## Calculated mean nearest-neighbour distance and formation energy of crystals of space group P4/nmm

Using Quantum ESPRESSO at the PBEsol level, we obtain the mean nearest-neighbour distance and formation energy for 10 crystals of space group P4/nmm. The table below summarizes them.

| crystal | mean nearest-neighbour distance (Å) | formation energy (eV/atom) |
|---|---|---|
| GaBi | 2.9550 | 0.043 |
| InCd | 3.0957 | 0.022 |
| NaGaSi | 2.7483 | −0.042 |
| NaZnP | 2.6347 | −0.401 |
| ZrCuSi2 | 2.5277 | −0.616 |
| BaAlGeF | 2.6130 | −1.751 |
| WO3 | 1.8340 | −2.183 |
| CsRbMnHgF6 | 2.1970 | −2.370 |
| NbPO5 | 1.6040 | −2.561 |
| SrMgF4 | 2.2987 | −3.634 |

The table shows a general tendency for the mean nearest-neighbour distance to rise as the formation energy rises. WO3 and SrMgF4 depart from the trend. With a formation energy of −2.183 eV/atom, WO3 exceeds SrMgF4 (−3.634 eV/atom), yet the mean nearest-neighbour distance of WO3, 1.8340 Å, is smaller than that of SrMgF4, 2.2987 Å. For the mean nearest-neighbour distance, InCd marks the upper end of the table at 3.0957 Å, and NbPO5 marks the lower end at 1.6040 Å.